Listed below are 12 point defects in crystals that contain sulfur together with their gap between filled and empty levels and maximum shift of a host atom. The values come from rev-vdW-DF2 calculations performed in Quantum ESPRESSO 7.5.

```
crystal     crystal structure                                                      defect  gap between filled and empty levels (eV)  max. shift of a host atom (Å)
SnSeS                    P3m1                           Sn interstitial, cell of 25 atoms                                       0.0                          0.315
W2SeS3                   P3m1                            F interstitial, cell of 25 atoms                                       0.0                          0.495
WMoTe2S2                 P3m1                           Li interstitial, cell of 25 atoms                                       0.0                          0.086
Mo4Te2SeS5               P3m1                           Te interstitial, cell of 37 atoms                                       0.0                          1.487
WS2                  P6_3/mmc                            W interstitial, cell of 25 atoms                                       0.0                          0.972
GaBS2                   P-6m2                                Ga vacancy, cell of 31 atoms                                       0.0                          1.142
W2TeS3                   P3m1            Te-on-W antisite (next to 6 S), cell of 24 atoms                                       0.0                          0.154
GeSb2S4                   R3m                   S vacancy (site 1 of 4), cell of 27 atoms                                       0.1                          0.896
W2Te2SeS                 P3m1                  Te vacancy (site 2 of 2), cell of 23 atoms                                       0.2                          0.173
CrMoSe2S2                P3m1           Se-on-S antisite (next to 3 Cr), cell of 24 atoms                                       0.2                          0.041
ZrHf2Se4S2               P3m1  Zr-on-Hf antisite (next to 3 S and 3 Se), cell of 36 atoms                                       0.3                          0.023
Mo4Se7S                    Pm            S-on-Se antisite (site 4 of 7), cell of 24 atoms                                       0.8                          0.025
```

Crystals with a larger maximum shift of a host atom tend to have a smaller gap between filled and empty levels, although the trend is not without exceptions. A case that does not fit is the comparison of the S vacancy in GeSb2S4 (maximum shift of a host atom 0.896 Å, gap between filled and empty levels 0.1 eV) with the Li interstitial in WMoTe2S2 (maximum shift of a host atom 0.086 Å, gap between filled and empty levels 0.0 eV), where the larger maximum shift of a host atom is accompanied by a larger gap between filled and empty levels. The maximum shift of a host atom is largest for the Te interstitial in Mo4Te2SeS5 and smallest for the Zr-on-Hf antisite in ZrHf2Se4S2, with values of 1.487 Å and 0.023 Å respectively.